**Calculated band gap, formation energy and mean nearest-neighbour distance of crystals of space group R3m**

Listed below are 13 crystals of space group R3m with their band gap, formation energy and mean nearest-neighbour distance. These are calculated values, obtained with r2SCAN+D3(BJ)-ATM in the unnamed plane-wave code. The column for mean atomic mass requires no calculation, since it follows from the formula.

```
crystal,band gap (eV),formation energy (eV/atom),mean atomic mass (u),mean nearest-neighbour distance (Å)
MgZn3SiSnO8,2.332,-2.11,35,1.87
Mg3CdSiSnO8,2.647,-2.46,33,1.88
Ba3TaNbO8,5.290,-3.22,63,2.03
KNbO3,2.691,-2.81,36,2.07
ZnAlPS,2.544,-0.89,39,2.31
ZnSnAsP,0.280,-0.22,72,2.45
GaIn4P5,0.917,-0.37,68,2.49
Ga2TeSe,0.923,-0.52,87,2.50
Ga4In4BiSb3As4,0.000,-0.26,101,2.55
Ga4In4Bi3SbAs4,0.000,-0.21,112,2.56
GaSbTeSe2,0.000,-0.31,95,2.75
Hg5Te4Se,0.000,-0.18,159,2.78
K4CdAsP,1.106,-0.51,54,2.93
```

The highest formation energy belongs to Hg5Te4Se (-0.18 eV/atom), and the lowest formation energy to Ba3TaNbO8 (-3.22 eV/atom). There is a general tendency for the band gap to be smaller where the formation energy is higher. For ZnSnAsP and GaSbTeSe2 the tendency is reversed. The formation energy is -0.22 eV/atom for ZnSnAsP and -0.31 eV/atom for GaSbTeSe2, while the band gap is 0.280 eV and 0.000 eV, so that the band gap of ZnSnAsP is larger despite its higher formation energy. The mean formation energy is -2.65 eV/atom for the 4 crystals that contain oxygen, against -0.39 eV/atom for the rest.